## Results for films with (010) faces that contain ruthenium: surface energy and mean nearest-neighbour distance

Below are 9 films with (010) faces that contain ruthenium with their surface energy and mean nearest-neighbour distance. All values were calculated with PET-MAD-S 1.6 using UPET 0.3.1.

| crystal | crystal structure | film | surface energy (J/m²) | mean nearest-neighbour distance (Å) |
|---|---|---|---|---|
| VRuO4(010) | Cmmm | 6.7 Å | 0.621 | 1.83 |
| RuP4(010) | P-1 | 13.2 Å | 1.588 | 2.22 |
| Ru2SnSeS2(010) | Pc | 12.0 Å | 1.034 | 2.35 |
| SrHfRu4Si4(010) | C2/m | 4.1 Å | 2.036 | 2.42 |
| IrRuGe2(010) | Pmn2_1 | 5.9 Å | 2.254 | 2.48 |
| RuTeSe(010) | Pmn2_1 | 18.5 Å | 0.968 | 2.50 |
| Zr3Ru2WSi3(010) | Amm2 | 11.8 Å | 2.562 | 2.56 |
| TiAl5Ru6(010) | Cmmm | 6.3 Å | 2.382 | 2.57 |
| TaNb3Ru4(010) | Cmmm | 11.9 Å | 2.990 | 2.62 |

Among these, TaNb3Ru4(010) has the largest mean nearest-neighbour distance (2.62 Å) and VRuO4(010) has the smallest mean nearest-neighbour distance (1.83 Å). Crystals with a larger mean nearest-neighbour distance tend to have a higher surface energy as well. RuTeSe(010) doesn't follow this tendency: its mean nearest-neighbour distance is larger than that of RuP4(010) (2.50 Å against 2.22 Å), yet its surface energy is lower (0.968 J/m² against 1.588 J/m²). Compare IrRuGe2(010) and RuTeSe(010): almost the same mean nearest-neighbour distance, at 2.48 Å and 2.50 Å, but a surface energy of 2.254 J/m² against 0.968 J/m².